Table of volume per atom and elastic constant C11: crystals of space group R-3m that contain ruthenium

This page collects calculated values of volume per atom and elastic constant C11 for 15 crystals of space group R-3m that contain ruthenium. All calculations were carried out in SevenNet with SevenNet-0. These results do not indicate whether every crystal listed can be made. Some of them exist only on paper.

\begin{tabular}{lrr}
\hline
crystal & volume per atom (Å³) & C11 (GPa) \\
\hline
Fe2NiRu & 11.7 & 273 \\
Al4CoNi2Ru & 12.4 & 251 \\
TiCo2RuSi4 & 12.5 & 300 \\
Al4Ni2RhRu & 12.9 & 246 \\
Ga5Co2Ru3 & 13.3 & 264 \\
Co3RuSi8 & 13.4 & 173 \\
Co2Ni2RuSi10 & 13.5 & 188 \\
Ni4RuSi10 & 13.7 & 174 \\
Al2Ru5 & 13.8 & 205 \\
Al4AgRhRu2 & 14.1 & 231 \\
CoNiRu2Si8 & 14.2 & 148 \\
Al4AgPtRu2 & 14.3 & 220 \\
NiRuSi4 & 14.3 & 141 \\
V2CoRuSi2 & 14.6 & 181 \\
CoPdRu2Si8 & 14.7 & 147 \\
\hline
\end{tabular}

The elastic constants C11 range from 141 GPa for NiRuSi4 to 300 GPa for TiCo2RuSi4. Taken as a whole, the entries with a higher elastic constant C11 show a smaller volume per atom in most cases. Al4AgPtRu2 and Co3RuSi8 run counter to this tendency. Al4AgPtRu2 has the higher elastic constant C11 of the two, 220 GPa against 173 GPa, but a larger volume per atom, 14.3 Å³ against 13.4 Å³. Likewise, Al4AgRhRu2 has a higher elastic constant C11 than Co2Ni2RuSi10 (231 GPa and 188 GPa, respectively), but a larger volume per atom (14.1 Å³ and 13.5 Å³). For the 8 entries that contain silicon, the elastic constant C11 averages 182 GPa. The corresponding mean for the other entries is 241 GPa.